This entry collects 8 point defects in crystals that contain molybdenum. For each one I list the defect formation energy, outward shift of the neighbours and maximum shift of a host atom, calculated in UPET at the PET-OMat-S level.

```
crystal      crystal structure                                                                         defect  defect formation energy (eV)  mean outward shift of neighbours (Å)  max. shift of a host atom (Å)
W2MoSi5Ge                   Cm                Si vacancy (next to 1 Ge, 1 Mo, 4 Si and 4 W), cell of 26 atoms                           2.1                                  0.01                           0.10
AlMo3                    Pm-3n                                                   Al vacancy, cell of 31 atoms                           3.6                                 −0.04                           0.04
RuMo                   WC type  Mo-on-Ru antisite, +1.2% biaxial strain in the (0001) plane, cell of 36 atoms                           0.8                                  0.03                           0.04
TaMoN2                P6_3/mmc                                            Ta-on-Mo antisite, cell of 32 atoms                          −1.3                                  0.00                           0.02
TiMo                      Cmmm                                                   Mo vacancy, cell of 31 atoms                           2.5                                  0.00                           0.11
W3MoSi8                   P2/m                                     Si vacancy (site 1 of 4), cell of 23 atoms                           2.3                                 −0.01                           0.11
TaWMo2N4                 P-6m2                            N vacancy (next to 3 Mo and 3 Ta), cell of 31 atoms                           3.0                                 −0.01                           0.03
Al2Fe3Mo3C2              P-4m2                             Mo-on-Fe antisite (10-fold site), cell of 30 atoms                           0.5                                  0.10                           0.10
```

Where the defect formation energy is higher, the outward shift of the neighbours is usually smaller. The rule is not strict. Compare the Mo-on-Ru antisite in RuMo and the Ta-on-Mo antisite in TaMoN2. The defect formation energy of the Mo-on-Ru antisite in RuMo is higher (0.8 eV against −1.3 eV), and still its outward shift of the neighbours is larger (0.03 Å against 0.00 Å). I get the smallest outward shift of the neighbours for the Al vacancy in AlMo3 (−0.04 Å) and the largest outward shift of the neighbours for the Mo-on-Fe antisite in Al2Fe3Mo3C2 (0.10 Å). All defects are neutral, and the energies are for atoms exchanged with the pure elements.